All values in the following table come from HSE06 calculations in the unnamed plane-wave code and give the distance to the site's neighbours and gap between filled and empty levels of 8 point defects in crystals that contain aluminium.

| crystal | crystal structure | defect | mean distance to neighbours (Å) | gap between filled and empty levels (eV) |
|---|---|---|---|---|
| BaLaAlS4 | P2_1/m | Sc-doped, cell of 28 atoms | 2.6866 | 2.715 |
| LiZrAlPd | F-43m | Na-doped, cell of 32 atoms | 2.8020 | 1.061 |
| AlAgTe2 | I-42d | As-doped, cell of 32 atoms | 2.5288 | 0.461 |
| AlAgO2 | R-3m | Pb-doped, cell of 28 atoms | 2.1925 | 0.000 |
| Ti4AlN3 | P6_3/mmc | 12.5% In | 2.9140 | 0.000 |
| Al4C3 | R-3m | In-doped, cell of 63 atoms | 2.0602 | 2.208 |
| Al2Ru | Fddd | Ir-doped, cell of 48 atoms | 2.6534 | 0.000 |
| MgAl2O4 | Cmcm | 6.25% S | 2.2196 | 5.455 |

Of all the crystals in the table, Ti4AlN3 with 12.5% In has the largest distance to the site's neighbours at 2.9140 Å, while In-doped Al4C3 has the smallest at 2.0602 Å. In this table the distance to the site's neighbours and the gap between filled and empty levels show no clear relation to each other. A similar distance to the site's neighbours does not guarantee a similar gap between filled and empty levels, as Sc-doped BaLaAlS4 and Ir-doped Al2Ru show. Their distance to the site's neighbours values are 2.6866 Å and 2.6534 Å, but their gap between filled and empty levels values are 2.715 eV and 0.000 eV.